**Crystals of space group R3m: minimum optical phonon frequency and mean nearest-neighbour distance**

Using PET-MAD-S 1.6+D3(BJ) in UPET 0.3.1, the minimum optical phonon frequency and mean nearest-neighbour distance were calculated for 9 crystals of space group R3m, and the results are tabulated below.

| crystal | min. optical phonon at Γ (cm⁻¹) | mean nearest-neighbour distance (Å) |
|---|---|---|
| Bi3SbSe6 | 18 | 2.87 |
| ZnCdSe2 | 28 | 2.49 |
| Al3GaSbAs3 | 46 | 2.47 |
| GaAlAs2 | 67 | 2.44 |
| LiGaTeS | 83 | 2.35 |
| SrZrO3 | 26 | 2.17 |
| SrTiO3 | 58 | 2.08 |
| InGaZnO4 | 90 | 1.98 |
| SiSnC2 | 175 | 1.95 |

As a tendency, a higher minimum optical phonon frequency goes with a smaller mean nearest-neighbour distance. Al3GaSbAs3 and SrZrO3 run against this: Al3GaSbAs3 has the higher minimum optical phonon frequency (46 cm⁻¹ against 26 cm⁻¹), yet its mean nearest-neighbour distance is larger, 2.47 Å against 2.17 Å. Of all the entries, SiSnC2 has the highest minimum optical phonon frequency, at 175 cm⁻¹. The lowest minimum optical phonon frequency, 18 cm⁻¹, is found for Bi3SbSe6.